Effective hole mass and effective electron mass across crystals of four elements

This brief covers 9 crystals of four elements. The effective hole mass and effective electron mass in the table come from my LDA calculations in CP2K. All calculations start from structures relaxed with PBE. The column for mean atomic mass is derived from each formula, not computed.

| crystal | structure | hole mass (mₑ) | mean atomic mass (u) | electron mass (mₑ) |
|---|---|---|---|---|
| InBiTeS2 | Imm2 | 1.270 | 103.1 | 0.87 |
| ZrTi2Pb3O9 | P4mm | 0.561 | 63.5 | 0.91 |
| LaYCdO4 | I4mm | 1.141 | 57.7 | 0.62 |
| Y2Al3In3N8 | Cmm2 | 1.464 | 44.7 | 0.23 |
| AlFe2BiO6 | R3 | 1.423 | 44.4 | 1.63 |
| Al5GaAs3P3 | P31m | 0.295 | 43.5 | 0.33 |
| CaLaAlO4 | I4mm | 1.354 | 38.6 | 0.55 |
| Sc3AlInN5 | R3m | 0.595 | 34.7 | 0.46 |
| Al2InBN4 | P3m1 | 0.733 | 29.5 | 0.32 |

The effective hole mass is largest for Y2Al3In3N8 and smallest for Al5GaAs3P3, at 1.464 mₑ and 0.295 mₑ respectively. Sorting by effective hole mass does not bring the mean atomic mass into any recognisable order.